Here we have 18 films with (110) faces. For each one the table gives the ionisation energy, band gap and electron affinity. These are calculated values, from HSE06@PBE runs in GPAW 26.7.0. A note on structures. These were relaxed with PBEsol before the calculations here.

| crystal | crystal structure | film | ionisation energy (eV) | band gap (eV) | electron affinity (eV) |
|---|---|---|---|---|---|
| BeSnP2(110) | I-42d | 7.6 Å | 5.609 | 1.262 | 4.35 |
| CdO(110) | – | 9 Å, Cd at the surface | 6.836 | 1.391 | 5.45 |
| GaAlAs2(110) | Pmn2_1 | 10.8 Å | 5.232 | 1.483 | 3.75 |
| InP(110) | – | 10 Å, P at the surface | 5.561 | 1.680 | 3.88 |
| In2AsP(110) | I-42d | 4.2 Å | 5.577 | 2.232 | 3.34 |
| SiC(110) | zinc blende | 15.4 Å, H-capped | 5.675 | 2.607 | 3.07 |
| SnS2(110) | I-42d | 8.1 Å | 7.272 | 2.702 | 4.57 |
| MgCdTe2(110) | I-42d | 9.1 Å | 6.026 | 2.727 | 3.30 |
| LaSO(110) | Cmce | 8.0 Å | 4.183 | 2.978 | 1.21 |
| CaGeN2(110) | I-42d | 7.7 Å | 5.389 | 3.154 | 2.24 |
| Zn2GeO4(110) | I-42d | 10.1 Å | 9.292 | 3.465 | 5.83 |
| ZnS(110) | zinc blende | 7.6 Å | 6.881 | 3.679 | 3.20 |
| ZnBeO2(110) | I-42d | 6.0 Å | 7.729 | 4.520 | 3.21 |
| HfO2(110) | I4_1/amd | 7.0 Å | 7.143 | 5.093 | 2.05 |
| TaBO4(110) | I4_1/amd | 13.2 Å | 9.269 | 5.345 | 3.92 |
| GeO2(110) | C222_1 | 4.4 Å | 9.658 | 5.350 | 4.31 |
| SiO2(110) | rutile | 14.8 Å | 9.262 | 5.913 | 3.35 |
| LiAlF4(110) | P-43m | 5.9 Å | 11.709 | 9.098 | 2.61 |

Which crystal has the largest band gap? It is LiAlF4(110), at 9.098 eV. The smallest belongs to BeSnP2(110), at 1.262 eV. The ionisation energy and the band gap tend to rise together in this table. A crystal with a higher ionisation energy will most often have a larger band gap. A few may break the pattern. Here is a case that breaks the rule. CdO(110) has an ionisation energy of 6.836 eV, LaSO(110) one of 4.183 eV. So the ionisation energy is higher for CdO(110). Its band gap is 1.391 eV, though, and that is smaller than 2.978 eV for LaSO(110). Compare two groups. Group one: the 3 crystals that contain phosphorus, with a mean band gap of 1.725 eV. Group two: the rest, with 3.967 eV.